Numerical results for crystals that contain gallium: mean nearest-neighbour distance, elastic constant C12 and longitudinal speed of sound

For 7 crystals that contain gallium, the mean nearest-neighbour distance, elastic constant C12 and longitudinal speed of sound were calculated with PBE, using VASP 6.6.1, and are listed below.

| crystal | structure | mean nearest-neighbour distance (Å) | C12 (GPa) | longitudinal speed of sound (km/s) |
|---|---|---|---|---|
| AlGaInSb3 | P3m1 | 2.722 | 27.0 | 3.870 |
| GaCd2Ni3 | P4/mmm | 2.604 | 107.7 | 4.425 |
| GaIn3S6 | R3 | 2.525 | 68.1 | 4.717 |
| Ga2SbP | P-4m2 | 2.497 | 19.6 | 4.669 |
| ZnAlGaSe4 | I-4 | 2.442 | 25.2 | 3.896 |
| ScGa3N4 | Pm-3m | 2.179 | 138.5 | 7.693 |
| Ru3GaC | Pm-3m | 2.177 | 130.1 | 6.507 |

As a tendency, the crystals with the higher longitudinal speeds of sound have the smaller mean nearest-neighbour distances. The tendency does not hold for GaIn3S6 compared with ZnAlGaSe4. Although the longitudinal speed of sound of GaIn3S6 is higher, at 4.717 km/s against 3.896 km/s, its mean nearest-neighbour distance of 2.525 Å is larger than the 2.442 Å of ZnAlGaSe4. Of all entries, AlGaInSb3 has the largest mean nearest-neighbour distance (2.722 Å) and Ru3GaC the smallest mean nearest-neighbour distance (2.177 Å).